I run PBEsol calculations in the unnamed code for 19 crystals that contain zirconium, and the table shows the resulting volume per atom and density of states near the Fermi level.

```
crystal	structure	volume per atom (Å³)	DOS within 0.2 eV of the Fermi level (states/eV per atom)
ZrHfC2	P4/nmm	12.5	0.14
Zr3HfC4	Pm-3m	12.6	0.14
Sr2ZrRuO6	I4/m	12.8	0.26
ZrTaC2	I4_1/amd	11.7	0.27
Zr4CN3	Pm-3m	12.0	0.29
ZrTiSi2	Pmn2_1	15.9	0.29
ZrTi3Si4	Pm	15.3	0.30
Zr3NbN4	Cmmm	11.4	0.37
ZrTi3N4	Pmmm	10.0	0.39
Zr2NbSi2	P4/mbm	17.3	0.41
Zr3W3Sb2	R32	18.5	0.47
ZrHf2WSi4	Pmm2	16.7	0.50
Zr2PdSb3	P-4m2	21.8	0.54
ZrF2	I4/mmm	12.4	0.62
ZrIr3	P6_3/mmc	15.3	0.70
Li5Zr2	R-3m	19.2	0.72
YZrHf2	Pmm2	23.6	0.82
ZrTa	P-3m1	19.9	1.50
ZrCl2	fluorite	20.0	1.67
```

ZrTi3N4 has the smallest volume per atom, 10.0 Å³, and YZrHf2 the largest, 23.6 Å³. The volume per atom and the density of states near the Fermi level mostly go together. A larger volume per atom usually comes with a higher density of states near the Fermi level. Compare Zr3HfC4 with ZrTi3N4. The volume per atom is 12.6 Å³ for Zr3HfC4 and 10.0 Å³ for ZrTi3N4. The density of states near the Fermi level is 0.14 states/eV per atom and 0.39 states/eV per atom. So Zr3HfC4 has the larger volume per atom and yet the lower density of states near the Fermi level. ZrTiSi2 and ZrF2 break the trend too: ZrTiSi2 has the larger volume per atom (15.9 Å³ against 12.4 Å³), yet its density of states near the Fermi level of 0.29 states/eV per atom is lower than the 0.62 states/eV per atom of ZrF2. Of the crystals in the table, 3 contain nitrogen. Their mean volume per atom is 11.1 Å³, against 16.6 Å³ for the others.